**Calculated Fermi velocity and density of states near the Fermi level of crystals that contain iridium**

For 9 crystals that contain iridium, the Fermi velocity and density of states near the Fermi level given below were calculated with LDA (VWN), using FLEUR MaX-R8.1. Structural relaxation preceded these calculations and was performed with PBEsol. The mean atomic mass is determined by the formula and requires no calculation.

\begin{tabular}{lrrr}
\hline
crystal & mean Fermi velocity (×10⁵ m/s) & mean atomic mass (u) & DOS within 0.2 eV of the Fermi level (states/eV per atom) \\
\hline
IrMo (P-3m1) & 4.853 & 144.1 & 0.801 \\
CuIr (P-3m1) & 4.131 & 127.9 & 0.857 \\
NiIr (P-3m1) & 2.790 & 125.5 & 1.523 \\
TiCuIrW (P4mm) & 2.263 & 121.9 & 0.801 \\
Al2PtIr (P4/mmm) & 5.447 & 110.3 & 0.394 \\
IrRuSiGe (P4mm) & 4.966 & 98.5 & 0.475 \\
NiIrSi (half-Heusler) & 3.609 & 93.0 & 0.815 \\
Sc2ZnIr (Heusler) & 5.139 & 86.9 & 0.557 \\
Al2CuIr (P4/mmm) & 7.264 & 77.4 & 0.266 \\
\hline
\end{tabular}

- Where the Fermi velocity is higher, the density of states near the Fermi level is mostly lower.
- CuIr departs from this tendency: its Fermi velocity is higher than that of TiCuIrW (4.131 ×10⁵ m/s against 2.263 ×10⁵ m/s), yet its density of states near the Fermi level is higher (0.857 states/eV per atom against 0.801 states/eV per atom).
- The density of states near the Fermi level ranges from 0.266 states/eV per atom for Al2CuIr to 1.523 states/eV per atom for NiIr.